**Results for crystals of space group Pmma: effective electron mass and formation energy**

Each of the 9 crystals of space group Pmma below is given with its effective electron mass and formation energy. These were calculated with r2SCAN in VASP.

<table>
<tr><th>crystal</th><th>electron mass (mₑ)</th><th>formation energy (eV/atom)</th></tr>
<tr><td>AgHgSCl</td><td>0.363</td><td>-0.4558</td></tr>
<tr><td>SnSiO4</td><td>0.547</td><td>-2.1416</td></tr>
<tr><td>LuZrNO2</td><td>0.403</td><td>-2.6224</td></tr>
<tr><td>LuHfNO2</td><td>0.455</td><td>-2.7500</td></tr>
<tr><td>LaZrNO2</td><td>0.551</td><td>-2.9785</td></tr>
<tr><td>LaTiNO2</td><td>0.502</td><td>-3.0197</td></tr>
<tr><td>LaHfNO2</td><td>0.558</td><td>-3.0994</td></tr>
<tr><td>ZrSiO4</td><td>0.954</td><td>-3.1921</td></tr>
<tr><td>LaYAl2O6</td><td>0.723</td><td>-3.6639</td></tr>
</table>

The formation energy and the effective electron mass tend to run opposite. A higher formation energy usually comes with a smaller effective electron mass. An exception is SnSiO4. It has a higher formation energy than LuHfNO2 (-2.1416 eV/atom and -2.7500 eV/atom), yet a larger effective electron mass (0.547 mₑ and 0.455 mₑ). The mean effective electron mass is 0.494 mₑ for the 5 crystals that contain nitrogen and 0.647 mₑ for the rest.